The table lists maximum zone-centre phonon frequency without LO shift, Debye temperature and shear modulus for 11 crystals of space group C2/m. All values were calculated with MACE-MPA-0 in MACE.

```
crystal     max. phonon at Γ, no LO shift (cm⁻¹)  elastic Debye temperature (K)  shear modulus (GPa)
Ba2RuSnO6                                    565                         392.78                 56.1
YIn4N5                                       505                         463.64                 84.7
InAg7O4                                      497                          61.56                  1.6
CoNi3                                        276                         514.72                105.5
Co3Pd2Si10                                   362                         429.03                 50.1
CuSnO3                                       628                         344.49                 34.4
TaNb4N5                                      557                         390.53                 62.2
Zr3Ti2N5                                     550                         651.75                125.5
MgAs2O6                                      913                         434.83                 37.1
Sr2HfRuO6                                    727                         393.88                 53.4
Na2LaLuS4                                    265                         268.96                 23.3
```

A higher shear modulus tends to go with a higher Debye temperature. This is a tendency, not a strict rule. An exception: TaNb4N5 has a higher shear modulus than MgAs2O6 (62.2 GPa against 37.1 GPa), yet its Debye temperature of 390.53 K is lower than the 434.83 K of MgAs2O6.

Calculations of this kind do not show whether all of these crystals can be made. Some exist only on paper.